### Crystals that contain indium, calculated band gap on the k-point mesh, net spin moment per atom and volume per atom

Band gap on the k-point mesh, net spin moment per atom and volume per atom were calculated for 7 crystals that contain indium with PBE+U in VASP and are collected below. A gap below 0.1 eV counts as zero.

```json
[
  {"crystal": "ScIn2Fe3O9", "structure": "Cmc2_1", "gap on the k-point mesh (eV)": 1.7, "net moment per atom (μB)": 0.0, "volume per atom (Å³)": 12.0},
  {"crystal": "V3In2O8", "structure": "P4bm", "gap on the k-point mesh (eV)": 2.0, "net moment per atom (μB)": 0.1, "volume per atom (Å³)": 17.9},
  {"crystal": "Mn2In2O7", "structure": "Fd-3m", "gap on the k-point mesh (eV)": 1.2, "net moment per atom (μB)": 0.5, "volume per atom (Å³)": 10.9},
  {"crystal": "Ba2InFeF9", "structure": "P2_1", "gap on the k-point mesh (eV)": 2.6, "net moment per atom (μB)": 0.3, "volume per atom (Å³)": 16.8},
  {"crystal": "ZnCr3InO8", "structure": "P6_3mc", "gap on the k-point mesh (eV)": 0.0, "net moment per atom (μB)": 0.5, "volume per atom (Å³)": 11.5},
  {"crystal": "EuInAg5", "structure": "Pnma", "gap on the k-point mesh (eV)": 0.0, "net moment per atom (μB)": 0.0, "volume per atom (Å³)": 21.8},
  {"crystal": "SrVInO4", "structure": "Pnma", "gap on the k-point mesh (eV)": 1.6, "net moment per atom (μB)": 0.3, "volume per atom (Å³)": 12.8}
]
```

Crystals with a larger net spin moment per atom mostly have a smaller volume per atom. Ba2InFeF9 and ScIn2Fe3O9 go against the trend. Net spin moment per atom: 0.3 μB and 0.0 μB. Volume per atom: 16.8 Å³ and 12.0 Å³, so the volume per atom of Ba2InFeF9 is larger. Of all entries, EuInAg5 has the largest volume per atom and Mn2In2O7 the smallest (21.8 Å³ and 10.9 Å³).